Calculated volume per atom, density of states near the Fermi level and density of crystals that contain titanium

Here you find 6 crystals that contain titanium with their volume per atom, density of states near the Fermi level and density, all calculated with rVV10 using Quantum ESPRESSO 7.5.

```
crystal          volume per atom (Å³)  DOS within 0.2 eV of the Fermi level (states/eV per atom)  density (g/cm³)
Ti3TaC4 (Pm-3m)                 10.63                                                      0.226            7.276
TiC (P6_3/mmc)                  12.34                                                      0.132            4.028
Ti2TaW3 (P3m1)                  16.75                                                      1.109           13.685
Ti2Cd (I4/mmm)                  18.55                                                      0.699            6.212
TiWN (P3m1)                     12.46                                                      0.461           10.917
TiWC (P3m1)                     12.78                                                      0.313           10.552
```

The highest density of states near the Fermi level in the table belongs to Ti2TaW3 (1.109 states/eV per atom), the lowest to TiC (0.132 states/eV per atom). As a rule, where the volume per atom is larger, the density of states near the Fermi level is higher too.

There are exceptions, such as TiC and Ti3TaC4: TiC has the larger volume per atom (12.34 Å³ against 10.63 Å³), yet its density of states near the Fermi level is lower (0.132 states/eV per atom against 0.226 states/eV per atom). Averaged over the 3 crystals that contain carbon, the density of states near the Fermi level is 0.224 states/eV per atom, against 0.756 states/eV per atom for the rest.